What follows is a table of band gaps for 21 crystals of three elements, computed with VASP at the PBEsol0 level. The geometries come from an earlier relaxation with PBE and were kept as they were for the present calculations. The mean atomic mass listed here follows from the formula and is therefore independent of the calculations.

```
crystal	mean atomic mass (u)	band gap (eV)
HfSiO4 (C2)	45	7.11
Si2N2O (Cmc2_1)	20	7.05
Lu2Si2O7 (C2/m)	47	7.04
Al7BN8 (Pm)	19	5.90
SrHfO3 (P4mm)	63	5.87
ZrTiO4 (P4/nbm)	34	5.25
Y3NbO7 (Cmcm)	43	5.02
Ge2SnO6 (C222)	40	4.96
SnC2O6 (C222)	27	4.72
SnPbCl4 (R-3m)	78	4.51
La2I3Br3 (P-6)	112	4.41
SnPb2O4 (P4_2/mbc)	85	3.80
BaTiO3 (cubic perovskite)	47	3.77
ScInN2 (R-3m)	47	3.71
ScAlN2 (C2/m)	25	3.40
Al2AsP (R3m)	40	2.77
HfSi4C5 (Imm2)	35	2.26
NaAuCl2 (P3m1)	73	2.23
In2CdTe4 (I-4)	122	2.03
Cd2HgS3 (P3m1)	87	1.88
B2PN (R3m)	17	1.76
```

The band gap ranges from 1.76 eV for B2PN up to 7.11 eV for HfSiO4. The band gaps do not follow the mean atomic masses in any clear way across this set. The 10 crystals that contain oxygen have a mean band gap of 5.46 eV, compared with 3.17 eV for the rest.